**Table of band gaps for crystals that contain lithium**

The table lists the band gaps of 10 crystals that contain lithium, calculated with PBEsol in Quantum ESPRESSO 7.5. The structures used here had been relaxed with PBE in a previous step. Only the chemical formula is needed for the mean atomic mass, so it is not a result of the calculations.

```
crystal	structure	mean atomic mass (u)	band gap (eV)
Li2O	antifluorite	9.96	4.8
Li3CuO3	P4_2/mnm	18.91	1.2
LiNbSO	P222_1	36.98	0.0
NaLiTaNbO6	R3	39.98	3.2
Li2HfWO6	R3	47.22	3.1
LiTa2AgO6	Cmmm	57.27	1.6
LiIn	Fd-3m	60.88	0.0
Li2ScTiRh4	R-3m	64.79	0.0
LiAu	CsCl type	101.95	0.0
LiPb	Fd-3m	107.07	0.0
```

Of the crystals in the table, 6 contain oxygen. Their mean band gap is 2.3 eV, while the others average 0.0 eV. As a tendency, the band gap is smaller for the crystals with a higher mean atomic mass. LiTa2AgO6 and LiNbSO run against this tendency. The mean atomic mass is 57.27 u for LiTa2AgO6 and 36.98 u for LiNbSO, but the band gap of LiTa2AgO6, 1.6 eV, is larger than that of LiNbSO, 0.0 eV.